## Table of substitution energy, change in volume per atom and distance to the site's neighbours for bismuth-doped crystals that contain germanium

Below are substitution energy, change in volume per atom and distance to the site's neighbours of 14 bismuth-doped crystals that contain germanium, all computed with PET-MAD-S 1.6 using UPET.

```
crystal      crystal structure                      defect  substitution energy (eV)  change in volume (%)  mean distance to neighbours (Å)
Co4SiGe3                    R3  Bi-doped, cell of 32 atoms                       3.5                 4.859                             2.76
Ni3Pd3Si2Ge                P-6  Bi-doped, cell of 27 atoms                       2.5                 4.635                             2.69
NaAlGe                  P4/nmm  Bi-doped, cell of 24 atoms                       0.4                 4.078                             2.87
Si4GeC5                   P3m1  Bi-doped, cell of 40 atoms                       5.5                 3.229                             2.15
SiGeSn                    P3m1  Bi-doped, cell of 24 atoms                       0.9                 3.063                             2.81
SnGeSiC                    R3m  Bi-doped, cell of 32 atoms                       1.9                 2.953                             2.55
Ge3C                      P3m1  Bi-doped, cell of 32 atoms                       2.1                 2.835                             2.60
PdPtSiGe                P2_1/m  Bi-doped, cell of 32 atoms                       1.1                 2.657                             2.86
Ge3Sn                     P3m1  Bi-doped, cell of 36 atoms                       0.8                 2.287                             2.82
SiGe                       R3m  Bi-doped, cell of 40 atoms                       1.6                 1.863                             2.63
SiGe2Sn3                  P3m1  Bi-doped, cell of 24 atoms                       0.6                 1.517                             2.82
SrGaGeH                   P3m1  Bi-doped, cell of 36 atoms                       4.3                 1.319                             2.65
SiGe4Sn3                    Cm  Bi-doped, cell of 32 atoms                       0.6                 1.151                             2.78
SiGe2Sn                   P3m1  Bi-doped, cell of 36 atoms                       0.8                 1.012                             2.72
```

Values of distance to the site's neighbours run from 2.15 Å (Bi-doped Si4GeC5) up to 2.87 Å (Bi-doped NaAlGe). Where the substitution energy is higher, the distance to the site's neighbours is usually smaller. Compared with Bi-doped SiGe, Bi-doped Co4SiGe3 has a higher substitution energy (3.5 eV, 1.6 eV) and still a larger distance to the site's neighbours (2.76 Å, 2.63 Å). Compared with Bi-doped SiGe4Sn3, Bi-doped PdPtSiGe too has a higher substitution energy (1.1 eV to 0.6 eV) and yet a larger distance to the site's neighbours (2.86 Å to 2.78 Å). Crystals that contain carbon (3 in all) average 2.43 Å in distance to the site's neighbours, against 2.76 Å for the remaining ones.